Calculations with LDA, run in CP2K, supply the volume per atom, density and formation energy of the 9 crystals of space group P3m1 in the table. The formula alone determines the mean atomic mass, so this column is not a calculated result.

```
crystal     volume per atom (Å³)  density (g/cm³)  formation energy (eV/atom)  mean atomic mass (u)
Sc2BN3                      11.2            3.531                     -1.2795                    24
Ni3Si5P                     12.8            4.997                     -0.3310                    39
GeSnC4                      10.5            6.283                      1.2019                    40
Ga3SbPN                     19.2            5.421                     -0.0885                    63
LaAlAsP                     27.5            4.104                     -0.5341                    68
Mo4Se5S3                    18.6            6.503                     -0.8325                    73
Cd2SeS                      26.0            5.373                     -0.5918                    84
AlAgSb2Se5                  22.5            6.346                     -0.3276                    86
Ga3In5Se8                   26.4            5.552                     -0.4988                    88
```

LaAlAsP has the largest volume per atom in the table, 27.5 Å³, and GeSnC4 the smallest, 10.5 Å³. A larger volume per atom usually goes with a higher mean atomic mass, although the trend is not strict. Compare LaAlAsP with AlAgSb2Se5: the volume per atom of LaAlAsP, 27.5 Å³, exceeds that of AlAgSb2Se5, 22.5 Å³, yet the mean atomic mass of LaAlAsP, 68 u, is lower than the 86 u of AlAgSb2Se5. The 4 crystals that contain selenium have a mean volume per atom of 23.4 Å³, the others one of 16.2 Å³.